### Crystals of space group P4mm: elastic constant C44, Young's modulus and elastic constant C12

Each row is one of 10 crystals of space group P4mm, with its calculated elastic constant C44, Young's modulus and elastic constant C12. The method was PET-OMat-S, and the program was UPET 0.3.1.

```
crystal,C44 (GPa),Young's modulus (GPa),C12 (GPa)
TiTaRe2,110.89,276.4,176
CoNi3Pt4,101.70,210.0,174
TiNb2CoCu6,79.62,91.8,157
Ti2CuRu,78.77,161.2,136
TiAlNiRu,78.61,226.3,127
MnFe6CoPt2,106.92,197.3,120
Ti2ZnPd,86.46,138.8,109
CaZrNi6B,52.53,114.8,98
LaCeSb2Te2,27.57,79.4,49
CrFeNiPt,127.26,261.8,41
```

Crystals with a higher Young's modulus tend to have a higher elastic constant C44. Exceptions exist. Take TiAlNiRu: its Young's modulus, 226.3 GPa, is higher than that of Ti2ZnPd, 138.8 GPa. Yet its elastic constant C44, 78.61 GPa, is lower than that of Ti2ZnPd, 86.46 GPa. The highest elastic constant C44 belongs to CrFeNiPt (127.26 GPa), and the lowest elastic constant C44 to LaCeSb2Te2 (27.57 GPa). Of the crystals, 3 contain platinum. Their mean elastic constant C44 is 111.96 GPa, against 73.49 GPa for the others. These calculations do not show whether all of these crystals can be made. Some exist only on paper.